### Table of minimum direct gap and electron affinity for films with (001) faces

What follows is a table of minimum direct gap and electron affinity for 9 films with (001) faces, computed with optB88-vdW in SIESTA 5.4.2. The crystal structures themselves had been relaxed beforehand with a different method, PBEsol.

| crystal | crystal structure | film | minimum direct gap (eV) | electron affinity (eV) |
|---|---|---|---|---|
| Ge(001) | diamond | 9.9 Å, H-capped | 1.036 | 3.843 |
| Ta3N5(001) | Cmcm | 15.4 Å | 1.320 | 3.670 |
| TiMoN2O2(001) | C2/m | 18.9 Å | 1.530 | 5.202 |
| Ba2PbO4(001) | I4/mmm | 13.3 Å | 1.600 | 2.153 |
| Hf3TiO8(001) | Immm | 10.1 Å | 1.663 | 5.442 |
| TiO2(001) | Pnma | 4.5 Å | 2.178 | 4.197 |
| Y2O3(001) | P-42_1c | 8.8 Å | 2.844 | 1.444 |
| ZrGeO4(001) | I4_1/a | 13.2 Å | 3.845 | 3.846 |
| LaNbO4(001) | I4_1/a | 8.6 Å | 3.848 | 2.992 |

The minimum direct gap ranges from 1.036 eV for Ge(001) up to 3.848 eV for LaNbO4(001). The minimum direct gap does not follow the electron affinity in any obvious way in this set. With an electron affinity of 3.843 eV, Ge(001) is very close to ZrGeO4(001) at 3.846 eV. Even so, the minimum direct gap of Ge(001) is 1.036 eV, clearly apart from the 3.845 eV of ZrGeO4(001).